Point defects in crystals that contain phosphorus, distance to the site's neighbours and maximum gap near the Fermi level

Values for distance to the site's neighbours and maximum gap near the Fermi level of 6 point defects in crystals that contain phosphorus come from PBEsol calculations run in VASP 6.6.1.

```
crystal,crystal structure,defect,mean distance to neighbours (Å),max. gap near the Fermi level (eV)
Ga3In4AsP6,Cm,25% Pb,2.7021,0.25
GaIn4P5,Imm2,20% Se,2.7229,0.29
AlIn4P5,I-4,"Te-doped, cell of 30 atoms",2.8458,0.93
ZnSiAsP,Cc,"Ga-doped, cell of 32 atoms",2.3803,1.04
Al2InAsP2,P3m1,"Sn-doped, cell of 24 atoms",2.5554,1.14
AlP,zinc blende,"Si-doped, cell of 32 atoms",2.2804,1.41
```

Te-doped AlIn4P5 has the largest distance to the site's neighbours (2.8458 Å), Si-doped AlP the smallest (2.2804 Å). Where the maximum gap near the Fermi level is larger, the distance to the site's neighbours is mostly smaller. An exception: Te-doped AlIn4P5 has a larger maximum gap near the Fermi level than Ga3In4AsP6 with 25% Pb (0.93 eV, 0.25 eV), and still its distance to the site's neighbours is larger (2.8458 Å, 2.7021 Å).